**Calculated mean nearest-neighbour distance and Fermi velocity for crystals that contain magnesium**

The table below lists the mean nearest-neighbour distance and Fermi velocity of 7 crystals that contain magnesium. All values were calculated with PBEsol in VASP 6.6.1.

```
crystal                mean nearest-neighbour distance (Å)  mean Fermi velocity (×10⁵ m/s)
MgAl2Ga (I-4m2)                                     2.9086                            12.3
MgZnCu2 (Heusler)                                   2.5946                            12.3
MgBC (P-6m2)                                        1.9208                            11.4
MgIn2Sb (Cm)                                        2.9525                             8.1
MgAgSb (half-Heusler)                               2.8021                             7.2
MgCdTe2 (R-3m)                                      2.9731                             4.1
MgPbAsP (R3m)                                       2.5816                             3.2
```

Knowing the mean nearest-neighbour distance of a crystal here tells one little about its Fermi velocity. The mean nearest-neighbour distance hardly differs between MgZnCu2 and MgPbAsP, at 2.5946 Å and 2.5816 Å. Their Fermi velocities, 12.3 ×10⁵ m/s and 3.2 ×10⁵ m/s, differ clearly. Of the crystals listed, MgCdTe2 has the largest mean nearest-neighbour distance, at 2.9731 Å, and MgBC has the smallest mean nearest-neighbour distance, at 1.9208 Å.